## Films that contain nitrogen: electron affinity, minimum direct gap and ionisation energy

Calculations with HISS in the unnamed code gave the electron affinity, minimum direct gap and ionisation energy of 10 films that contain nitrogen, which are collected in the table. Structural relaxation had been carried out earlier with HSE06, not with the method of these calculations.

```json
[
  {"crystal": "CdSiN2(010)", "crystal structure": "Pna2_1", "film": "16.7 Å", "electron affinity (eV)": 3.24, "minimum direct gap (eV)": 3.7, "ionisation energy (eV)": 6.611},
  {"crystal": "Zn2GaNO2(100)", "crystal structure": "Cmc2_1", "film": "9.6 Å", "electron affinity (eV)": 3.05, "minimum direct gap (eV)": 3.7, "ionisation energy (eV)": 6.740},
  {"crystal": "GeN2(001)", "crystal structure": "Pa-3", "film": "9.4 Å", "electron affinity (eV)": 2.95, "minimum direct gap (eV)": 3.4, "ionisation energy (eV)": 5.864},
  {"crystal": "TaZn2N3(100)", "crystal structure": "Cmc2_1", "film": "9.7 Å", "electron affinity (eV)": 2.66, "minimum direct gap (eV)": 4.3, "ionisation energy (eV)": 6.656},
  {"crystal": "ZnCN2(110)", "crystal structure": "I-42d", "film": "9.3 Å", "electron affinity (eV)": 2.17, "minimum direct gap (eV)": 5.6, "ionisation energy (eV)": 7.415},
  {"crystal": "La2SeNF(110)", "crystal structure": "C2/m", "film": "15.1 Å", "electron affinity (eV)": 1.82, "minimum direct gap (eV)": 3.4, "ionisation energy (eV)": 5.198},
  {"crystal": "Ba2ZnAsN(010)", "crystal structure": "P2_1/m", "film": "8.3 Å", "electron affinity (eV)": 1.80, "minimum direct gap (eV)": 1.5, "ionisation energy (eV)": 3.324},
  {"crystal": "ZrZnN2(11-20)", "crystal structure": "P3m1", "film": "6.5 Å", "electron affinity (eV)": 1.53, "minimum direct gap (eV)": 3.7, "ionisation energy (eV)": 5.248},
  {"crystal": "Ca2PN3(001)", "crystal structure": "Cmce", "film": "5.6 Å", "electron affinity (eV)": 1.41, "minimum direct gap (eV)": 3.6, "ionisation energy (eV)": 5.035},
  {"crystal": "Ba3ZnN2O(110)", "crystal structure": "P4/mmm", "film": "11.5 Å", "electron affinity (eV)": 1.32, "minimum direct gap (eV)": 1.7, "ionisation energy (eV)": 2.969}
]
```

Of all entries, CdSiN2(010) has the largest electron affinity (3.24 eV) and Ba3ZnN2O(110) the smallest (1.32 eV). The data show that a higher ionisation energy is usually found alongside a larger electron affinity. Compared with ZnCN2(110), CdSiN2(010) has a larger electron affinity, 3.24 eV against 2.17 eV. Its ionisation energy, however, is lower: 6.611 eV against 7.415 eV.